Computed minimum optical phonon frequency, maximum zone-centre phonon frequency without LO shift and Poisson's ratio for crystals of space group Pmm2

Using SevenNet 0.13.0 and SevenNet-l3i5, we obtained the minimum optical phonon frequency, maximum zone-centre phonon frequency without LO shift and Poisson's ratio of 9 crystals of space group Pmm2, listed in the table that follows.

```
crystal      min. optical phonon at Γ (cm⁻¹)  max. phonon at Γ, no LO shift (cm⁻¹)  Poisson's ratio
KLaZr2O6                               44.44                                 720.2             0.31
NiCu5Sn2                               73.11                                 224.8             0.40
SrZr2SnO6                              56.08                                 689.7             0.31
InCdAg2                                48.39                                 129.6             0.44
Ni3CuAg2Sn2                            71.71                                 216.3             0.39
FeNi2Pt                                56.57                                 279.4             0.33
Fe3CoNi5Pt3                            54.45                                 268.3             0.35
Ca2In2O5                               78.87                                 676.4             0.33
Al4NiRh2Ir                             54.95                                 366.9             0.40
```

Of the crystals listed, 3 contain oxygen. Their Poisson's ratio averages 0.32, against 0.39 for the remaining ones. As a rule, though not a strict one, the maximum zone-centre phonon frequency without LO shift decreases as the Poisson's ratio increases. The trend does not hold for Al4NiRh2Ir and Fe3CoNi5Pt3. Although the Poisson's ratio of Al4NiRh2Ir is higher (0.40 versus 0.35), its maximum zone-centre phonon frequency without LO shift (366.9 cm⁻¹) is higher than that of Fe3CoNi5Pt3 (268.3 cm⁻¹).